### Values of band gap, ionisation energy, electron affinity and surface energy for a set of films with (010) faces

Here we have 11 films with (010) faces. For each one the table gives the band gap, ionisation energy, electron affinity and surface energy. These are calculated values, from r2SCAN runs in GPAW 26.7.0.

| crystal | crystal structure | film | band gap (eV) | ionisation energy (eV) | electron affinity (eV) | surface energy (J/m²) |
|---|---|---|---|---|---|---|
| KCSN(010) | Pbcm | 13.1 Å | 4.62 | 6.21 | 1.581 | 0.212 |
| CaH2(010) | Pnma | 3.5 Å | 4.09 | 5.74 | 1.649 | 0.608 |
| Zr2HfTiO8(010) | Cmmm | 6.8 Å | 3.88 | 7.64 | 3.763 | 0.754 |
| SiGeO4(010) | Cmmm | 6.1 Å | 3.26 | 8.33 | 5.067 | 1.010 |
| HfSnO4(010) | P2_1/c | 9.6 Å | 3.07 | 8.17 | 5.099 | 1.519 |
| TiO2(010) | Pbcn | 8.4 Å | 3.02 | 7.47 | 4.451 | 1.110 |
| MgCd2Te2Se(010) | Cm | 9.0 Å | 2.25 | 5.92 | 3.675 | 0.321 |
| Cd3SeS2(010) | Imm2 | 12.6 Å | 1.65 | 6.03 | 4.380 | 0.459 |
| Al6SbAs3P2(010) | Cm | 6.1 Å | 1.19 | 5.54 | 4.344 | 0.831 |
| PbTe(010) | NiAs type | 15.5 Å | 0.67 | 4.84 | 4.168 | 0.286 |
| Ca2GeSn(010) | Amm2 | 4.6 Å | 0.19 | 2.87 | 2.680 | 0.798 |

The electron affinity and the surface energy tend to rise together in this table. A crystal with a larger electron affinity will most often have a higher surface energy. A few may break the pattern. The trend does not hold for every pair. Compare Cd3SeS2(010) with Ca2GeSn(010). The electron affinity of Cd3SeS2(010) is 4.380 eV, that of Ca2GeSn(010) is 2.680 eV. But the surface energy of Cd3SeS2(010) is lower, at 0.459 J/m² against 0.798 J/m².

Start with the extremes. HfSnO4(010) has the highest surface energy in the table, at 1.519 J/m². KCSN(010) has the lowest, at 0.212 J/m². The mean surface energy is 1.098 J/m² for the 4 crystals that contain oxygen. It is 0.502 J/m² for the others in the table. Take TiO2(010) and Cd3SeS2(010). By electron affinity they are almost twins, at 4.451 eV and 4.380 eV. By surface energy they differ clearly, at 1.110 J/m² and 0.459 J/m².